Crystals that contain tellurium: computed minimum optical phonon frequency, volume per atom, Poisson's ratio and transverse speed of sound

For 11 crystals that contain tellurium we compute the minimum optical phonon frequency, volume per atom, Poisson's ratio and transverse speed of sound with PET-OMAD-S in UPET 0.3.1. The table gives the values.

| crystal | min. optical phonon at Γ (cm⁻¹) | volume per atom (Å³) | Poisson's ratio | transverse speed of sound (km/s) |
|---|---|---|---|---|
| ZrTe (WC type) | 209.21 | 23.400 | 0.23 | 2.88 |
| CsYTe2 (R-3m) | 54.07 | 37.700 | 0.25 | 1.78 |
| YTlTe2 (R-3m) | 45.01 | 32.892 | 0.26 | 1.71 |
| Li2Te (antifluorite) | 252.54 | 22.335 | 0.26 | 2.09 |
| Be5CdTe6 (P31m) | 51.40 | 23.820 | 0.27 | 2.37 |
| Sn4Te2SeS (C2/m) | 23.58 | 27.836 | 0.30 | 1.87 |
| Cd6Sn2TeSe7 (Pm) | 31.68 | 23.870 | 0.31 | 1.93 |
| GaCuTeSe (Cc) | 54.29 | 24.067 | 0.32 | 2.04 |
| ScCuTe2 (R-3m) | 15.75 | 23.197 | 0.34 | 1.88 |
| CdTe (wurtzite) | 27.59 | 34.269 | 0.35 | 1.50 |
| Mg2CdHgTe4 (P3m1) | 18.47 | 33.897 | 0.36 | 1.47 |

ZrTe gives the highest transverse speed of sound, 2.88 km/s. At the other end, Mg2CdHgTe4 gives 1.47 km/s. Crystals with a higher transverse speed of sound mostly have a smaller volume per atom. A comparison of ZrTe and Li2Te runs against this tendency. ZrTe has the higher transverse speed of sound of the two (2.88 km/s against 2.09 km/s), while its volume per atom (23.400 Å³) is larger than that of Li2Te (22.335 Å³).